## Longitudinal speed of sound, Grüneisen parameter, Poisson's ratio and bulk modulus of selected crystals that contain oxygen

Below, 11 crystals that contain oxygen with their longitudinal speed of sound, Grüneisen parameter, Poisson's ratio and bulk modulus, each value calculated at the PET-OMAD-S level in UPET.

| crystal | longitudinal speed of sound (km/s) | Grüneisen parameter at 300 K | Poisson's ratio | bulk modulus (GPa) |
|---|---|---|---|---|
| Si3GeO8 (Pmmm) | 10.378 | 1.150 | 0.2217 | 269 |
| MgO (rock salt) | 9.657 | 1.607 | 0.1919 | 163 |
| TiO2 (C2/m) | 8.450 | 0.837 | 0.3506 | 185 |
| AlGa3O6 (R3) | 7.818 | 1.418 | 0.2928 | 218 |
| YScP2O8 (I-4m2) | 7.762 | 0.975 | 0.2925 | 147 |
| BaSrNbAlO6 (F-43m) | 7.117 | 1.708 | 0.2479 | 169 |
| SiSn3O8 (Immm) | 7.079 | 1.054 | 0.3008 | 199 |
| ZrHfGe2O8 (I-4) | 6.884 | 1.109 | 0.3186 | 223 |
| YTaO4 (P2/c) | 5.640 | 1.331 | 0.2933 | 148 |
| KNa3O2 (Pn-3m) | 4.853 | 1.528 | 0.3932 | 43 |
| Cu2SiO3 (Cmc2_1) | 4.261 | 0.445 | 0.3586 | 61 |

As Poisson's ratio goes up, longitudinal speed of sound mostly goes down: entries with a higher Poisson's ratio usually show a lower longitudinal speed of sound. Compare TiO2 with BaSrNbAlO6: Poisson's ratio 0.3506 against 0.2479, so TiO2 has the higher Poisson's ratio. Its longitudinal speed of sound, 8.450 km/s, is still higher than the 7.117 km/s of BaSrNbAlO6.